**Band gap and effective hole mass of crystals that contain antimony**

This entry gives band gap and effective hole mass for 8 crystals that contain antimony. The values come from LDA calculations in SIESTA. The calculations use structures relaxed beforehand with rev-vdW-DF2. Mean atomic mass comes from the formula alone, not from the calculations.

```
crystal            band gap (eV)  mean atomic mass (u)  hole mass (mₑ)
GeBiSbTe4 (Cm)             0.298                130.54             0.2
GeBiSbTe4 (R3m)            0.324                130.54             0.1
Y2GeSb2Te7 (P3m1)          0.525                115.60             0.3
GeBiSbSe4 (R3m)            0.305                102.75             0.3
Sb4Te3S3 (Cm)              0.517                 96.60             0.2
Mg2Sb2O5 (P-3m1)           0.993                 41.35             1.5
AlSbO3 (P4mm)              1.003                 39.35             0.4
B6SbN5 (R32)               0.672                 21.39             0.3
```

There is a tendency here. Crystals with a larger band gap usually have a lower mean atomic mass. GeBiSbTe4 (R3m) goes against this: its band gap is larger than that of GeBiSbSe4 (0.324 eV against 0.305 eV), yet its mean atomic mass is higher (130.54 u against 102.75 u). Crystals that contain germanium number 4. On average their band gap is 0.363 eV. For the remaining crystals it is 0.796 eV.